Crystals of space group I-42m: maximum zone-centre phonon frequency without LO shift, volume per atom, elastic constant C11 and elastic constant C13

For 15 crystals of space group I-42m, maximum zone-centre phonon frequency without LO shift, volume per atom, elastic constant C11 and elastic constant C13 as calculated with PBEsol using VASP 6.6.1.

```
crystal,"max. phonon at Γ, no LO shift (cm⁻¹)",volume per atom (Å³),C11 (GPa),C13 (GPa)
K2HgSnTe4,182.22,33.1,32,9.19
Rb2KNbO8,911.61,15.9,78,17.05
Rb3VO8,958.32,15.7,75,17.14
MgGa2Se4,287.30,24.7,61,25.21
KLi2AsO4,774.71,12.4,114,35.07
Mg2AlCuTe4,299.58,30.0,58,38.14
In4BiP3,311.96,28.1,79,44.72
TiAg4S4,388.12,20.9,100,45.64
CaCu2SnSe4,230.37,25.3,70,49.22
AlCd2AgSe4,341.57,26.1,72,49.86
Mg2AlCuSe4,343.47,23.7,73,50.08
NbCu3Te4,241.24,26.2,71,54.77
Si7Ge,500.24,20.4,152,60.11
Be2GaCuS4,560.98,16.1,135,71.87
Be2AlCuS4,568.26,16.1,133,74.04
```

Of all entries, Rb3VO8 has the highest maximum zone-centre phonon frequency without LO shift and K2HgSnTe4 the lowest maximum zone-centre phonon frequency without LO shift, with 958.32 cm⁻¹ and 182.22 cm⁻¹. Crystals with a higher maximum zone-centre phonon frequency without LO shift mostly have a smaller volume per atom.

Mg2AlCuTe4 and CaCu2SnSe4 go against this. Mg2AlCuTe4 has the higher maximum zone-centre phonon frequency without LO shift (299.58 cm⁻¹ against 230.37 cm⁻¹) but a larger volume per atom (30.0 Å³ against 25.3 Å³). The same holds for In4BiP3 against MgGa2Se4, where the maximum zone-centre phonon frequency without LO shift is higher for In4BiP3 (311.96 cm⁻¹ against 287.30 cm⁻¹) while the volume per atom is larger (28.1 Å³ against 24.7 Å³).